Elastic constant C11 and Young's modulus across crystals that contain silicon

The table lists elastic constant C11 and Young's modulus for 9 crystals that contain silicon. We compute every value with PBEsol, running VASP 6.6.1.

| crystal | C11 (GPa) | Young's modulus (GPa) |
|---|---|---|
| Co3PdSi4 (R3) | 350 | 246.6 |
| NbSiC2 (P3m1) | 350 | 229.2 |
| SiSnC2 (P3m1) | 334 | 284.9 |
| Pt2Si (I4/mmm) | 315 | 187.5 |
| Ni4Si3Ge (R3) | 271 | 131.6 |
| VNiSi (half-Heusler) | 269 | 209.1 |
| NiPtSi (half-Heusler) | 250 | 129.5 |
| Si9Sn (I-4) | 151 | 138.2 |
| Y3Si2I (P-3m1) | 84 | 67.3 |

The table shows a clear tendency. Crystals whose Young's modulus is higher mostly have an elastic constant C11 that is higher too. Not every pair follows it. SiSnC2 has a Young's modulus of 284.9 GPa and NbSiC2 one of 229.2 GPa, but the elastic constant C11 of SiSnC2 is 334 GPa, which is lower than the 350 GPa of NbSiC2.